### Crystals of three elements and their calculated minimum direct gaps

Below are calculated values of the minimum direct gaps for 12 crystals of three elements, obtained with WC in Quantum ESPRESSO 7.5. All structures were relaxed with PBEsol before these calculations. The column of mean atomic masses is derived from the formulas, not from the calculations.

| crystal | structure | minimum direct gap (eV) | mean atomic mass (u) |
|---|---|---|---|
| SrHfO3 | I4/mcm | 4.253 | 63 |
| Si3SnO8 | P3m1 | 3.260 | 28 |
| Si3Ge3N8 | P-6 | 3.141 | 30 |
| LaScS3 | Pnma | 1.590 | 56 |
| SiGeO4 | Cmmm | 3.001 | 27 |
| SrZrN2 | R-3m | 0.662 | 52 |
| Zn4TeS3 | P-4m2 | 1.111 | 61 |
| MgWO4 | P2/c | 3.433 | 45 |
| La3ReO8 | Cmcm | 1.913 | 61 |
| In2MoO6 | P-31m | 2.082 | 47 |
| KTaO3 | Cmmm | 2.831 | 54 |
| KTaO3 | R-3 | 4.730 | 54 |

The largest minimum direct gap in the table belongs to KTaO3 (R-3), at 4.730 eV, while SrZrN2 has the smallest, at 0.662 eV. Within this table, the minimum direct gap and the mean atomic mass show no clear relation to each other. Averaged over the 8 crystals that contain oxygen, the minimum direct gap is 3.188 eV, whereas the remaining crystals average 1.626 eV.